This page collects the calculated net spin moment per atom, formation energy and volume per atom of 11 crystals of space group C2/m, obtained with PBE+U in VASP 6.6.1. The mean atomic mass follows from the formula alone and was not calculated.

| crystal | net moment per atom (μB) | formation energy (eV/atom) | volume per atom (Å³) | mean atomic mass (u) |
|---|---|---|---|---|
| EuHfCu7 | 0.80 | -0.05 | 15.25 | 86.14 |
| MnTl4Fe3O8 | 0.06 | -1.34 | 14.91 | 73.00 |
| Ba4EuAl2Si7 | 0.51 | -0.40 | 27.18 | 67.99 |
| Rb4MnNi2O6 | 0.54 | -1.44 | 19.83 | 46.94 |
| Rb2Mn2O3F2 | 0.89 | -2.22 | 19.93 | 40.76 |
| Cs3Mn8O17 | 0.89 | -1.79 | 13.62 | 39.65 |
| Cs2NaNi3F12 | 0.06 | -2.37 | 15.66 | 38.49 |
| Ga2Co2SiO8 | 0.00 | -2.03 | 10.12 | 31.80 |
| NaMn2CoO6 | 0.60 | -1.81 | 12.26 | 28.78 |
| Ca2Ti4V2O13 | 0.19 | -3.24 | 12.51 | 27.69 |
| CsLi7Fe2O6 | 0.00 | -1.87 | 13.44 | 24.32 |

A higher mean atomic mass tends to go with a higher formation energy. Rb2Mn2O3F2 goes against this: its mean atomic mass is higher than that of NaMn2CoO6 (40.76 u against 28.78 u), yet its formation energy is lower (-2.22 eV/atom against -1.81 eV/atom). Crystals that contain oxygen (8 in the table) average -1.97 eV/atom in formation energy, the rest -0.94 eV/atom. EuHfCu7 has the highest formation energy in the table, -0.05 eV/atom, and Ca2Ti4V2O13 the lowest formation energy, -3.24 eV/atom.